Computed distance to the site's neighbours and maximum atomic spin moment for point defects in crystals that contain silicon

So we have 8 point defects in crystals that contain silicon. For each, the table shows the distance to the site's neighbours and maximum atomic spin moment, calculated with r2SCAN. The code was VASP.

| crystal | crystal structure | defect | mean distance to neighbours (Å) | max. spin moment of an atom (μB) |
|---|---|---|---|---|
| CrSi2 | P6_422 | P-doped, cell of 27 atoms | 2.4815 | 0.64 |
| Si2Ge3SnN8 | Pm | 6.25% C | 1.9386 | 0.40 |
| ScInSi2O7 | C2 | Cd-doped, cell of 44 atoms | 2.3247 | 0.16 |
| SiO2 | P4_12_12 | 25% Sb | 1.9711 | 0.23 |
| TiSiC2 | P3m1 | 6.25% B | 2.0299 | 0.32 |
| SiGe5N8 | Pm | Ga-doped, cell of 28 atoms | 1.8813 | 0.19 |
| Ge2SiN4 | I-42d | Sb-doped, cell of 28 atoms | 2.0841 | 0.18 |
| SiC | zinc blende | V-doped, cell of 54 atoms | 1.9620 | 0.97 |

The distance to the site's neighbours runs from 1.8813 Å for Ga-doped SiGe5N8 up to 2.4815 Å for P-doped CrSi2. Sort by the maximum atomic spin moment and look at the distance to the site's neighbours. It jumps around. No clear relation. Average the distance to the site's neighbours over the 3 crystals that contain germanium. You get 1.9680 Å. Over the rest, 2.1538 Å.